Collected below are the formation energy, density and mean nearest-neighbour distance of 10 crystals that contain palladium, obtained from LDA calculations carried out with SIESTA 5.4.2.

```
crystal	formation energy (eV/atom)	density (g/cm³)	mean nearest-neighbour distance (Å)
Ta2PdP3F3 (Cm)	-1.34	7.547	2.198
Ta2PdSeS5 (Cm)	-1.04	7.066	2.397
Ni2Pd5Si2Ge2 (P3m1)	-0.39	9.075	2.405
NiPdPt2Ge4 (Pm)	-0.41	11.579	2.434
VPdPt (Pmmn)	-0.46	14.224	2.634
InPd5 (Pmm2)	-0.16	11.847	2.677
Au3PdSb (P2/m)	0.04	14.501	2.692
MgPd (CsCl type)	-0.76	7.215	2.694
InAgAuPd3 (P3m1)	-0.31	13.087	2.708
PdPb2 (I4/mcm)	-0.20	12.748	2.927
```

At the upper end of the formation energy values stands Au3PdSb with 0.04 eV/atom. The lower end is held by Ta2PdP3F3, with -1.34 eV/atom. Crystals with a higher density tend to have a higher formation energy as well. Counter to this trend, the density of VPdPt (14.224 g/cm³) is higher than that of InPd5 (11.847 g/cm³), and yet the formation energy of VPdPt (-0.46 eV/atom) is lower than that of InPd5 (-0.16 eV/atom).

As a rule, LDA underestimates volumes slightly, so the calculated densities are slightly higher than measured. It should be kept in mind that calculations like these cannot tell whether all of the crystals can be made. Several exist only on paper.